### Crystals of space group Pm that contain tellurium and their formation energy and band gap

All entries are calculated values: the formation energy and band gap of 10 crystals of space group Pm that contain tellurium, computed with PBEsol using VASP.

| crystal | formation energy (eV/atom) | band gap (eV) |
|---|---|---|
| Cd3HgTe3S | -0.33 | 0.00 |
| Ta4Te5Se | -0.39 | 0.00 |
| Sn4Te2Se3S3 | -0.30 | 0.00 |
| Zn2Cd2TeS3 | -0.59 | 0.65 |
| Zn2Hg4Te3Se2S | -0.26 | 0.00 |
| Sr2TeSeO6 | -2.00 | 2.61 |
| Zn3Cd3Te4SeS | -0.43 | 0.24 |
| Hg4Te2SeS | -0.15 | 0.00 |
| MgZn5TeSe3S2 | -0.72 | 0.77 |
| MgCd2Te3 | -0.52 | 1.15 |

Separating the 7 crystals that contain sulfur from the others gives mean band gaps of 0.24 eV and 1.25 eV, respectively. A larger band gap is, for most entries, accompanied by a lower formation energy. The trend does not hold for MgCd2Te3 and Zn2Cd2TeS3. Although the band gap of MgCd2Te3, 1.15 eV, is larger than that of Zn2Cd2TeS3, 0.65 eV, the formation energy of MgCd2Te3 (-0.52 eV/atom) is higher than that of Zn2Cd2TeS3 (-0.59 eV/atom).